**Results for crystals of space group P3m1: elastic constant C44, maximum zone-centre phonon frequency without LO shift and mean nearest-neighbour distance**

For 16 crystals of space group P3m1, the table shows the elastic constant C44, maximum zone-centre phonon frequency without LO shift and mean nearest-neighbour distance. These were obtained from PET-OMat-S calculations in UPET 0.3.1.

| crystal | C44 (GPa) | max. phonon at Γ, no LO shift (cm⁻¹) | mean nearest-neighbour distance (Å) |
|---|---|---|---|
| CuIrSbAs | 1.0 | 219.69 | 2.596 |
| AlAuTe2 | 10.5 | 302.29 | 2.676 |
| Cd7HgSe8 | 13.8 | 183.38 | 2.690 |
| ZnCd5Se3S3 | 15.1 | 296.52 | 2.557 |
| La2MgAu2Sn | 23.1 | 236.01 | 2.941 |
| Be3HgTe2S2 | 27.6 | 597.92 | 2.292 |
| NiCuAg | 41.5 | 244.70 | 2.556 |
| Al4InBN6 | 64.3 | 1123.97 | 1.838 |
| GaB2SbN2 | 69.7 | 935.69 | 1.827 |
| TiTa2NbCo8 | 70.6 | 359.42 | 2.483 |
| Al3GaIn2N6 | 74.6 | 781.72 | 1.949 |
| NiCuIr | 76.7 | 255.54 | 2.540 |
| Si2SnC5 | 82.8 | 965.96 | 1.741 |
| V3Al2WC2 | 132.2 | 672.53 | 2.213 |
| Ti2VCN2 | 166.6 | 655.40 | 2.094 |
| Ta2NbMoP4 | 183.9 | 418.80 | 2.517 |

- Crystals with a higher elastic constant C44 mostly have a smaller mean nearest-neighbour distance. There are exceptions.
- Compare Ta2NbMoP4 with GaB2SbN2. The elastic constant C44 is higher for Ta2NbMoP4 (183.9 GPa) than for GaB2SbN2 (69.7 GPa). Still, the mean nearest-neighbour distance of Ta2NbMoP4 is larger, at 2.517 Å against 1.827 Å.
- The elastic constant C44 ranges from 1.0 GPa for CuIrSbAs to 183.9 GPa for Ta2NbMoP4.
- The elastic constant C44 averages 127.2 GPa over the 3 crystals that contain carbon. Over the rest it averages 51.7 GPa.